Below are calculated mean nearest-neighbour distance and elastic constant C44 for 12 crystals that contain titanium. The method throughout is PET-OMat-S, and the code is UPET.

```
crystal               mean nearest-neighbour distance (Å)  C44 (GPa)
TiAl (P4/mmm)                                      2.8312     115.18
Ti2NiW (P4/mmm)                                    2.6767      50.20
TiCuRu2 (P4/mmm)                                   2.6127     128.60
TiMnRhGe (F-43m)                                   2.5909      98.07
TiNbCu3 (I4mm)                                     2.5879      74.05
TiZnNiCu (P4mm)                                    2.5376      66.38
Ti2V3Ge3 (P6_3/mcm)                                2.5070      46.28
TiNi4W (F-43m)                                     2.4897     106.73
Ti4ZnSiC2 (P-6m2)                                  2.2790      73.17
Ti2TaAlC2 (P6_3/mmc)                               2.2577     121.29
Hf2Ti4C5 (R-3m)                                    2.1273     118.46
TiMoN (P3m1)                                       2.0868      70.49
```

As far as this table goes, the elastic constant C44 and the mean nearest-neighbour distance are not related in any obvious way. The mean nearest-neighbour distance ranges from 2.0868 Å for TiMoN up to 2.8312 Å for TiAl.